This data set holds 8 point defects in crystals that contain aluminium with their maximum shift of a host atom, outward shift of the neighbours and density of states near the Fermi level, all calculated with LDA using GPAW 26.7.0.

```
crystal      crystal structure                                                             defect  max. shift of a host atom (Å)  mean outward shift of neighbours (Å)  DOS within 0.4 eV of the Fermi level (states/eV per atom)
Ti4TaNb2Al9               Pmmm                  Ta-on-Nb antisite (site 1 of 2), cell of 32 atoms                          0.011                                   0.0                                                       0.62
Al2CoCu                 P4/mmm                                Cu-on-Al antisite, cell of 32 atoms                          0.055                                   0.0                                                       0.45
NbAlRu2                Heusler                                       Nb vacancy, cell of 31 atoms                          0.050                                   0.0                                                       0.43
TiNbAl6                   C2/m  Ti-on-Al antisite (next to 8 Al, 3 Nb and 1 Ti), cell of 24 atoms                          0.035                                   0.0                                                       0.37
TiNbAlC                  P-3m1                                Nb-on-Ti antisite, cell of 32 atoms                          0.027                                   0.0                                                       0.34
TiAlWC                   P-3m1                                        W vacancy, cell of 31 atoms                          0.091                                  -0.1                                                       0.33
AlAg                   WC type                                Al-on-Ag antisite, cell of 36 atoms                          0.022                                   0.0                                                       0.29
AlGa3Sb2As2               P3m1                         Sb vacancy (site 2 of 2), cell of 31 atoms                          0.544                                  -0.3                                                       0.11
```

Where the maximum shift of a host atom was larger, the outward shift of the neighbours was mostly smaller. The maximum shift of a host atom was largest for the Sb vacancy in AlGa3Sb2As2 and smallest for the Ta-on-Nb antisite in Ti4TaNb2Al9, with values of 0.544 Å and 0.011 Å.